C-axis Drude plasma energy and product of resistivity and mean free path for a set of crystals of two elements

For 7 crystals of two elements, the c-axis Drude plasma energy and product of resistivity and mean free path were calculated in SIESTA at the LDA level and are listed below. Before these calculations, all structures were relaxed using PBEsol. No calculation is behind the mean atomic mass. It is fixed by the formula.

```
crystal	structure	c-axis Drude plasma energy (eV)	resistivity × mean free path (×10⁻¹⁶ Ω m²)	mean atomic mass (u)
TiH2	I4/mmm	3.219	14.902	17
ZrH2	I4/mmm	3.882	19.121	31
HfH2	I4/mmm	4.112	18.799	60
HfF2	I4/mmm	6.295	10.759	72
PtRh	P4/mmm	9.474	3.213	149
AuPd	P4/mmm	6.128	9.240	152
PtIr	R-3m	8.888	4.114	194
```

At the top of the product of resistivity and mean free path range sits ZrH2 with 19.121 ×10⁻¹⁶ Ω m². At the bottom is PtRh with 3.213 ×10⁻¹⁶ Ω m². Where c-axis Drude plasma energy is higher, product of resistivity and mean free path is usually smaller. One exception: ZrH2 has the higher c-axis Drude plasma energy (3.882 eV against 3.219 eV for TiH2), yet its product of resistivity and mean free path (19.121 ×10⁻¹⁶ Ω m²) is larger than that of TiH2 (14.902 ×10⁻¹⁶ Ω m²). For the 3 entries that contain hydrogen, the mean product of resistivity and mean free path comes to 17.607 ×10⁻¹⁶ Ω m². For the rest it is 6.832 ×10⁻¹⁶ Ω m². Each step in TiH2 14.902 ×10⁻¹⁶ Ω m², ZrH2 19.121 ×10⁻¹⁶ Ω m², HfH2 18.799 ×10⁻¹⁶ Ω m² swaps one element for a heavier member of the same group, and product of resistivity and mean free path follows no single direction.